Maximum shift of a host atom and outward shift of the neighbours of point defects in crystals that contain germanium

What follows are calculated maximum shift of a host atom and outward shift of the neighbours for 11 point defects in crystals that contain germanium. I did the calculations in SevenNet at the SevenNet-l3i5 level.

```
crystal    crystal structure                                                                             defect  max. shift of a host atom (Å)  mean outward shift of neighbours (Å)
Si5Ge3                  P3m1                                         Ge vacancy (site 2 of 3), cell of 31 atoms                           0.44                                -0.324
Ti2SiGe                 P2/m                                                       Ti vacancy, cell of 23 atoms                           0.23                                -0.073
HfTi2GeO8               P2/m                                                Ge-on-Ti antisite, cell of 24 atoms                           0.07                                -0.042
SiGe2SnO8               Cmmm                                                Sn-on-Ge antisite, cell of 24 atoms                           0.13                                 0.103
Si3Ge5                  P3m1                                  Si-on-Ge antisite (site 1 of 5), cell of 32 atoms                           0.05                                -0.045
TiGeO4                 F-43m                                                Ti-on-Ge antisite, cell of 24 atoms                           0.27                                 0.064
CoGe                   P2_13                                                       Co vacancy, cell of 31 atoms                           0.12                                -0.031
GeC                   P6_3mc  C vacancy (site 2 of 2), −2% biaxial strain in the (0001) plane, cell of 31 atoms                           0.07                                -0.049
GeFe2O4               spinel                                                Fe-on-Ge antisite, cell of 28 atoms                           0.13                                 0.127
Ge5Sn                     Cm                                         Sn vacancy (site 2 of 2), cell of 35 atoms                           0.55                                -0.520
Si5GeN8                 R-3m                                         Si vacancy (4-fold site), cell of 27 atoms                           0.27                                 0.251
```

Outward shift of the neighbours and maximum shift of a host atom don't seem to be connected here in any obvious way. The Si vacancy in Si5GeN8 comes out on top in outward shift of the neighbours at 0.251 Å, while the Sn vacancy in Ge5Sn sits at the bottom with -0.520 Å.